For 13 crystals of space group R3, the Poisson's ratio, elastic constant C11, maximum zone-centre phonon frequency without LO shift and formation energy were calculated with SevenNet-0 in SevenNet. The results are given in the following table.

<table>
<tr><th>crystal</th><th>Poisson's ratio</th><th>C11 (GPa)</th><th>max. phonon at Γ, no LO shift (cm⁻¹)</th><th>formation energy (eV/atom)</th></tr>
<tr><td>CsKGeH6O6</td><td>0.3835</td><td>34.89</td><td>3555.9</td><td>−1.36</td></tr>
<tr><td>CsTlPb2F6</td><td>0.3478</td><td>45.32</td><td>355.8</td><td>−2.30</td></tr>
<tr><td>LiTaNbAgO6</td><td>0.3321</td><td>162.92</td><td>875.8</td><td>−2.25</td></tr>
<tr><td>GaInSn2O6</td><td>0.3535</td><td>219.05</td><td>602.7</td><td>−1.49</td></tr>
<tr><td>ScIn3O6</td><td>0.3382</td><td>253.62</td><td>567.3</td><td>−2.07</td></tr>
<tr><td>MgZrCdGeO6</td><td>0.3025</td><td>281.49</td><td>701.9</td><td>−2.24</td></tr>
<tr><td>Sc2GaInO6</td><td>0.3258</td><td>282.36</td><td>612.6</td><td>−2.62</td></tr>
<tr><td>ScGa2InO6</td><td>0.3280</td><td>286.58</td><td>613.3</td><td>−2.19</td></tr>
<tr><td>ScAl2SbO6</td><td>0.2725</td><td>287.22</td><td>720.8</td><td>−2.63</td></tr>
<tr><td>Ti2GaCuO6</td><td>0.3568</td><td>290.25</td><td>645.5</td><td>−2.29</td></tr>
<tr><td>ScAl2RuO6</td><td>0.3228</td><td>308.53</td><td>610.9</td><td>−2.52</td></tr>
<tr><td>Al3InO6</td><td>0.2872</td><td>362.72</td><td>680.8</td><td>−2.62</td></tr>
<tr><td>ScAl3O6</td><td>0.2765</td><td>368.29</td><td>695.8</td><td>−3.14</td></tr>
</table>

In general, crystals with a higher formation energy also have a higher Poisson's ratio, although the relation is not strict. This does not hold for ScIn3O6 and Ti2GaCuO6. The formation energy is −2.07 eV/atom for ScIn3O6 and −2.29 eV/atom for Ti2GaCuO6, whereas the Poisson's ratio is 0.3382 for ScIn3O6 and 0.3568 for Ti2GaCuO6, so that the Poisson's ratio of ScIn3O6 is lower.

A further exception concerns MgZrCdGeO6 and CsTlPb2F6: MgZrCdGeO6 has the higher formation energy (−2.24 eV/atom against −2.30 eV/atom), yet its Poisson's ratio (0.3025) is lower than that of CsTlPb2F6 (0.3478). Of the crystals in the table, CsKGeH6O6 has the highest formation energy, at −1.36 eV/atom, and ScAl3O6 has the lowest, at −3.14 eV/atom.